Maximum zone-centre phonon frequency without LO shift and Debye temperature for a set of crystals that contain oxygen

The maximum zone-centre phonon frequency without LO shift and Debye temperature of 9 crystals that contain oxygen were calculated with PBEsol in CP2K, and the results are collected in the following table.

```
crystal                    max. phonon at Γ, no LO shift (cm⁻¹)  elastic Debye temperature (K)
Sc2Ti2O7 (Fd-3m)                                            824                            743
SrTiO3 (cubic perovskite)                                   554                            695
Al2GaInO6 (P-3m1)                                           746                            634
WSiO4 (I-4m2)                                               819                            519
ZnSnO3 (R32)                                                602                            422
TiSiO4 (F222)                                              1105                            416
RuBiO3 (R3c)                                                557                            366
Sr4Sb2O (I4/mmm)                                            323                            263
CsMo2BiO8 (P-3m1)                                           957                            180
```

TiSiO4 and Sr4Sb2O mark the two ends of the maximum zone-centre phonon frequency without LO shift range, at 1105 cm⁻¹ and 323 cm⁻¹ respectively. Debye temperature and maximum zone-centre phonon frequency without LO shift do not appear to be related in any clear way here. A similar Debye temperature does not imply a similar maximum zone-centre phonon frequency without LO shift: ZnSnO3 and TiSiO4 agree closely in Debye temperature (422 K and 416 K), yet their maximum zone-centre phonon frequencies without LO shift are 602 cm⁻¹ and 1105 cm⁻¹.